Calculated effective electron mass and ionisation energy for single layers

This table records the effective electron mass and ionisation energy obtained for 14 single layers. All values were calculated with PBE in GPAW 26.7.0.

```
crystal      electron mass (mₑ)  ionisation energy (eV)
WTe2                      0.307                     4.7
CrSnTe3                   0.561                     4.9
Ga2BiSbTe6                0.205                     5.1
ScSbTe2Se                 0.140                     5.2
Sc2Te3                    0.506                     5.3
BiSbSeS2                  0.147                     5.8
GaInSe2                   0.161                     5.8
Ga3Se2S                   0.183                     5.9
Ga2In6Se5S3               0.205                     6.0
GaAgBr4                   0.678                     6.2
SiSeS                     0.253                     6.2
LiBiBr4                   0.434                     7.0
CdHgBr4                   0.471                     7.1
PbCl2                     0.447                     7.3
```

The calculated ionisation energy was highest for PbCl2 (7.3 eV) and lowest for WTe2 (4.7 eV). The effective electron mass showed no clear dependence on ionisation energy across the table. ScSbTe2Se and Sc2Te3 had nearly the same ionisation energy (5.2 eV and 5.3 eV), but their effective electron mass differed clearly (0.140 mₑ against 0.506 mₑ). The 5 crystals that contain tellurium had a mean ionisation energy of 5.0 eV, the others one of 6.4 eV.